For 10 films that contain tellurium, the table gives the electron affinity and band gap calculated with HSE06@PBE in GPAW 26.7.0. Before these calculations, all structures were relaxed with PBE.

| crystal | crystal structure | film | electron affinity (eV) | band gap (eV) |
|---|---|---|---|---|
| Cd5Te3S2(110) | – | 12 Å, S at the surface | 4.443 | 1.4 |
| GaInTeSe(100) | C2 | 12.7 Å | 4.150 | 1.3 |
| Ge3TeSeS(010) | Cm | 4.0 Å | 3.868 | 1.5 |
| Zn3Te2S(010) | Cm | 18.9 Å | 3.710 | 1.9 |
| MgCdTe2(11-20) | R3m | 7.0 Å | 3.419 | 2.5 |
| KInTe2(101) | I4/mcm | 11.4 Å | 3.304 | 2.0 |
| Mg2TeS(001) | – | 12 Å, S at the surface | 3.294 | 1.8 |
| PbTe(001) | rock salt | 6.6 Å | 3.147 | 1.7 |
| Na2Te(110) | – | 8 Å, Na at the surface | 2.518 | 2.6 |
| KNaTe(001) | Pnma | 9.4 Å | 1.522 | 2.5 |

The largest electron affinity in the table belongs to Cd5Te3S2(110) (4.443 eV), the smallest to KNaTe(001) (1.522 eV). Crystals with a larger band gap mostly have a smaller electron affinity. Compared with PbTe(001), MgCdTe2(11-20) has the larger band gap (2.5 eV against 1.7 eV), yet its electron affinity, at 3.419 eV against 3.147 eV, is larger. The 4 crystals that contain sulfur have a mean electron affinity of 3.829 eV, the others one of 3.010 eV.